### A table of Poisson's ratio, Young's modulus and longitudinal speed of sound for crystals that contain tantalum

We begin with a table of 8 crystals that contain tantalum. It shows the Poisson's ratio, Young's modulus and longitudinal speed of sound of each crystal, calculated in SevenNet with SevenNet-0+D3(BJ).

```
crystal,Poisson's ratio,Young's modulus (GPa),longitudinal speed of sound (km/s)
KTaO3 (R-3),0.3190,81.8,4.473
TaNb5O15 (P1),0.3132,115.5,5.529
Sr2ScTaO6 (C2/m),0.3599,127.7,5.855
Ta5NbO15 (P1),0.3135,139.1,5.103
NaLiTa2O6 (Pmm2),0.3057,194.9,6.410
TaNbGa2O8 (P2),0.3282,195.4,6.441
ScTaO4 (P2_1),0.2877,228.5,6.367
Ba2TaAlO6 (P4/mmm),0.2319,249.6,6.257
```

Broadly speaking, the longitudinal speed of sound increases with the Young's modulus in this set, so that a higher Young's modulus generally means a higher longitudinal speed of sound. Not every crystal fits this picture. For Ba2TaAlO6 the Young's modulus is 249.6 GPa, which is higher than the 194.9 GPa of NaLiTa2O6, but for NaLiTa2O6 the longitudinal speed of sound is 6.410 km/s, and that of Ba2TaAlO6, 6.257 km/s, is lower. Among these crystals, the Young's modulus is highest for Ba2TaAlO6 and lowest for KTaO3, with values of 249.6 GPa and 81.8 GPa respectively.